Screening of single layers: effective hole mass and band gap

The 17 single layers considered here were each calculated with r2SCAN, using VASP, and their effective hole mass and band gap are collected in the table.

```
crystal,hole mass (mₑ),band gap (eV)
PbCl2,1.825,3.5
ZnSn3O4,4.969,2.9
SbI3,1.542,2.5
Zr4BrN4Cl3,0.491,2.2
Zr4IN4Cl3,0.508,2.2
In4SeS3,4.008,2.1
SiAs,0.437,2.0
Al4Te2SeS,0.230,1.7
ZrHf3S8,0.272,1.6
Al8Te4SeS3,0.225,1.6
PdPtSe2S2,0.874,1.5
Ge6Pb2Se5S3,0.483,1.3
W2MoTe4Se2,0.470,1.2
HfSe2,0.198,1.0
ZrHf3Se6S2,0.210,1.0
ZrBr2,1.043,0.7
Hf4Te3SeS4,0.170,0.4
```

Of all entries, ZnSn3O4 has the largest effective hole mass and Hf4Te3SeS4 the smallest effective hole mass, at 4.969 mₑ and 0.170 mₑ respectively. The data suggest a general tendency: where the band gap is larger, the effective hole mass is usually larger too. One departure from the trend concerns Al4Te2SeS and ZrBr2. With 1.7 eV against 0.7 eV, Al4Te2SeS has the larger band gap, but its effective hole mass (0.230 mₑ) is smaller than that of ZrBr2 (1.043 mₑ).